## Band gaps of crystals that contain strontium

We calculated the band gaps of 8 crystals that contain strontium with PBE, using CP2K. The results are collected in the table. Structure relaxation had been done in advance, with r2SCAN. The column for mean atomic mass came from the formula alone, not from the calculations.

| crystal | mean atomic mass (u) | band gap (eV) |
|---|---|---|
| SrAl2SnO6 (I-42m) | 35.63 | 1.063 |
| SrTiO3 (Imma) | 36.70 | 1.896 |
| Sr2ZrTiO6 (P4/mmm) | 41.03 | 1.832 |
| Sr4Nb2O9 (P-3m1) | 45.35 | 3.078 |
| Sr2NiTeO6 (Immm) | 45.75 | 1.019 |
| Sr3TaNb2O9 (P-3m1) | 51.57 | 0.000 |
| Sr2SnPbO6 (Fm-3m) | 59.71 | 0.000 |
| Sr6GaBiO2 (P4/mmm) | 83.64 | 0.000 |

Crystals with a larger band gap mostly had a lower mean atomic mass, though not in every case. Sr4Nb2O9 and SrAl2SnO6 went against the tendency. The band gap was larger for Sr4Nb2O9 (3.078 eV) than for SrAl2SnO6 (1.063 eV), while the mean atomic mass of Sr4Nb2O9 (45.35 u) was higher than that of SrAl2SnO6 (35.63 u).

With PBE, calculated band gaps usually come out smaller than measured values. It was not shown by these calculations that all the crystals can be made. Some of them are only on paper.